Data set on films with (11-20) faces, with ionisation energy and band gap

Listed are 9 films with (11-20) faces with their ionisation energy and band gap, as calculated in GPAW with PBEsol.

```
crystal	crystal structure	film	ionisation energy (eV)	band gap (eV)
CsBiHF5(11-20)	–	8 Å, H at the surface	8.22	3.9
MgZnO2(11-20)	R-3m	7.5 Å	4.71	0.9
CdHgS2(11-20)	–	8 Å, S at the surface	5.92	1.4
CdSiP2(11-20)	R3m	3.9 Å	5.69	1.3
AlGaInSb3(11-20)	P3m1	4.4 Å	4.97	1.1
AlBN2(11-20)	P3m1	4.3 Å	4.99	1.9
BiSb(11-20)	R3m	13.3 Å	4.45	0.2
Zn2PI(11-20)	R3m	4.0 Å	5.89	2.6
GaInSbP(11-20)	R3m	4.2 Å	5.13	1.6
```

Where the band gap was larger, the ionisation energy was mostly higher too. AlBN2(11-20) and CdHgS2(11-20) did not fit the tendency. AlBN2(11-20) had the larger band gap, 1.9 eV against 1.4 eV, and still the lower ionisation energy, 4.99 eV against 5.92 eV. A mean ionisation energy of 4.85 eV was found for the 3 crystals that contain antimony, and of 5.90 eV for the others.